This table gives density of states near the Fermi level and defect formation energy for 13 point defects in crystals that contain nitrogen. The values are not measured. They were calculated with PBEsol, using the unnamed code.

```
crystal     crystal structure                                                                                defect  DOS within 0.4 eV of the Fermi level (states/eV per atom)  defect formation energy (eV)
Hf2Ti2NbN5               Imm2                                                   Hf-on-Nb antisite, cell of 50 atoms                                                      0.398                         −1.38
NbVN2                    Pmm2                                                    V-on-Nb antisite, cell of 32 atoms                                                      0.186                         −0.07
ZrHfTa2N2                P4mm                                                   Ta-on-Hf antisite, cell of 24 atoms                                                      0.551                          0.42
Ta4Nb4CN3                P3m1                                       C-on-N antisite (site 3 of 3), cell of 48 atoms                                                      0.389                          0.82
Zr2CN                    Pmmm                    C vacancy, +3% biaxial strain in the (100) plane, cell of 31 atoms                                                      0.275                          1.13
CrMo3N4                 P-6m2                                                      H interstitial, cell of 33 atoms                                                      0.546                          1.40
MoN                  P6_3/mmc  Mo vacancy (site 1 of 2), −0.8% biaxial strain in the (0001) plane, cell of 31 atoms                                                      0.374                          1.44
Nb4CN2                  I-4m2                                             N vacancy (site 1 of 2), cell of 34 atoms                                                      0.466                          2.44
ZrTi4N5                  I4/m                                                          Ti vacancy, cell of 29 atoms                                                      0.332                          3.29
Y8C3N                    R-3m                                     Y vacancy (next to 2 C and 1 N), cell of 23 atoms                                                      0.814                          3.38
NbN                   WC type                                                          Nb vacancy, cell of 35 atoms                                                      0.231                          3.77
HfTi4N5                  R-3m                                            Ti vacancy (site 1 of 2), cell of 39 atoms                                                      0.367                          3.97
Hf4InN3              P6_3/mmc                                     In-on-Hf antisite (6-fold site), cell of 48 atoms                                                      0.238                          5.53
```

The density of states near the Fermi level is highest for the Y vacancy in Y8C3N, at 0.814 states/eV per atom, and lowest for the V-on-Nb antisite in NbVN2, at 0.186 states/eV per atom. Knowing the defect formation energy of a crystal in this table does not tell us much about its density of states near the Fermi level. The energies below describe neutral defects. Any atom added or removed is exchanged with the pure element.